## Table of band gap and effective hole mass for single layers

For 6 single layers, the band gap and effective hole mass were calculated with LDA, using FLEUR, and are given in the following table. The structures used here are those obtained earlier by relaxation with PBE.

| crystal | band gap (eV) | hole mass (mₑ) |
|---|---|---|
| BiSbI6 | 2.2 | 2.508 |
| AuCl | 2.2 | 0.531 |
| WTeSe | 1.3 | 0.529 |
| AuBr | 2.0 | 0.511 |
| AuI | 2.0 | 0.415 |
| HfSeS | 0.7 | 0.196 |

The 3 crystals that contain gold have a mean band gap of 2.1 eV. For the remaining crystals the mean is 1.4 eV. The band gap and the effective hole mass tend to rise together across the table. A counterexample is provided by AuI and WTeSe. The band gap is 2.0 eV for AuI and 1.3 eV for WTeSe, so that of AuI is larger. The effective hole mass is 0.415 mₑ for AuI and 0.529 mₑ for WTeSe, so that of AuI is smaller.